# Calculated change in volume per atom and distance to the site's neighbours of point defects in crystals that contain molybdenum

For 13 point defects in crystals that contain molybdenum, the change in volume per atom and distance to the site's neighbours given below were calculated with PBE+D3(BJ) in VASP.

| crystal | crystal structure | defect | change in volume (%) | mean distance to neighbours (Å) |
|---|---|---|---|---|
| MoTeS | P6_3mc | 25% N | -3.862 | 2.045 |
| MoTe2 | P2_1/m | 12.5% Sb | -1.584 | 2.739 |
| TaMoSe2S2 | R3m | Cl-doped, cell of 24 atoms | -1.472 | 2.479 |
| MoSeS | R3m | 25% Cl | -1.426 | 2.495 |
| MoTeSe | P6_3mc | S-doped, cell of 24 atoms | -0.782 | 2.415 |
| W3MoTe8 | Pm | 12.5% Bi | -0.560 | 2.859 |
| Mo4Se3S5 | Pm | 10% Cl | -0.217 | 2.497 |
| W3MoSe4S4 | P3m1 | As-doped, cell of 36 atoms | -0.104 | 2.538 |
| Mo4Te3SeS4 | P3m1 | 8.33% Cl | 0.051 | 2.509 |
| NbMoS4 | Pmma | Ta-doped, cell of 24 atoms | 0.230 | 2.444 |
| WMo3S8 | P-6m2 | 4.17% Br | 0.717 | 2.631 |
| W3MoS8 | P-6m2 | 16.7% Ta | 0.815 | 2.438 |
| WMoSe4 | P-3m1 | 16.7% Sb | 2.336 | 2.724 |

Among these crystals, the distance to the site's neighbours is largest for W3MoTe8 with 12.5% Bi (2.859 Å) and smallest for MoTeS with 25% N (2.045 Å). Across the table, the distance to the site's neighbours varies without evident dependence on the change in volume per atom.